**Point defects in crystals that contain lithium: defect formation energy and outward shift of the neighbours**

The table lists the defect formation energy and outward shift of the neighbours of 11 point defects in crystals that contain lithium, which we calculate with SevenNet-0 in SevenNet.

| crystal | crystal structure | defect | defect formation energy (eV) | mean outward shift of neighbours (Å) |
|---|---|---|---|---|
| Li2PdH4 | I4/mmm | Pd-on-Li antisite, cell of 28 atoms | 0.56 | -0.31 |
| LiBiSe2 | R-3m | Li-on-Bi antisite, cell of 28 atoms | -0.47 | -0.05 |
| Li5CuCl6 | P3m1 | Li vacancy (site 3 of 5), cell of 35 atoms | 2.93 | 0.16 |
| Li4IN | R-3m | Li vacancy (6-fold site), cell of 23 atoms | 0.60 | -0.24 |
| Li6ZnCl8 | Fm-3m | Cl vacancy (6-fold site), cell of 29 atoms | 2.54 | 0.19 |
| Li2TaNbO6 | R3 | Ta-on-Li antisite (site 1 of 2), cell of 40 atoms | 1.89 | -0.06 |
| LiBr | rock salt | Br-on-Li antisite, cell of 54 atoms | 7.07 | 0.20 |
| Ba3Na2SrLi2H12 | P-4m2 | Li-on-Na antisite, cell of 40 atoms | -0.90 | -0.12 |
| LiHS | Pmc2_1 | H vacancy (site 1 of 2), cell of 23 atoms | 1.16 | 0.43 |
| Li2ZnSeO | P4/mmm | Se-on-Zn antisite, cell of 40 atoms | 2.53 | 0.13 |
| BaLiH3 | cubic perovskite | H vacancy, cell of 39 atoms | 0.65 | 0.16 |

Crystals with a higher defect formation energy mostly have a larger outward shift of the neighbours as well. An exception is the Li vacancy in Li5CuCl6, whose defect formation energy of 2.93 eV is higher than that of the H vacancy in LiHS (1.16 eV), while its outward shift of the neighbours, 0.16 Å, is smaller than that of the H vacancy in LiHS, 0.43 Å. A similar exception appears for the Pd-on-Li antisite in Li2PdH4 and the Li-on-Na antisite in Ba3Na2SrLi2H12: the defect formation energy of the Pd-on-Li antisite in Li2PdH4 is higher than that of the Li-on-Na antisite in Ba3Na2SrLi2H12 (0.56 eV against -0.90 eV), but the outward shift of the neighbours of the Pd-on-Li antisite in Li2PdH4 is smaller (-0.31 Å against -0.12 Å). The 4 crystals that contain hydrogen have a mean defect formation energy of 0.37 eV, the others one of 2.44 eV. The Br-on-Li antisite in LiBr shows the highest defect formation energy in the table (7.07 eV), while the Li-on-Na antisite in Ba3Na2SrLi2H12 shows the lowest (-0.90 eV). Each defect is neutral, and its energy counts atoms exchanged with the pure elements.